Computed band gap and effective electron mass, crystals that contain copper

The table below lists the band gap and effective electron mass of 7 crystals that contain copper, which we calculate with LDA in VASP.

| crystal | band gap (eV) | electron mass (mₑ) |
|---|---|---|
| Cu2O (Pn-3m) | 0.686 | 1.0 |
| CuH (wurtzite) | 0.587 | 0.4 |
| Sc4GaCuO8 (F-43m) | 0.359 | 0.3 |
| RbCuPb2Cl6 (P4/mmm) | 0.982 | 0.4 |
| AlInCu2O4 (C2/m) | 1.076 | 0.5 |
| CuInS2 (R-3m) | 0.915 | 0.4 |
| AlCuC2O6 (R-3) | 1.222 | 1.1 |

Crystals with a larger effective electron mass mostly have a larger band gap as well. Compare Cu2O with RbCuPb2Cl6: Cu2O has the larger effective electron mass, 1.0 mₑ against 0.4 mₑ, while its band gap of 0.686 eV is smaller than the 0.982 eV of RbCuPb2Cl6. The table places AlCuC2O6 at one end of the effective electron mass range, with 1.1 mₑ, and Sc4GaCuO8 at the other, with 0.3 mₑ.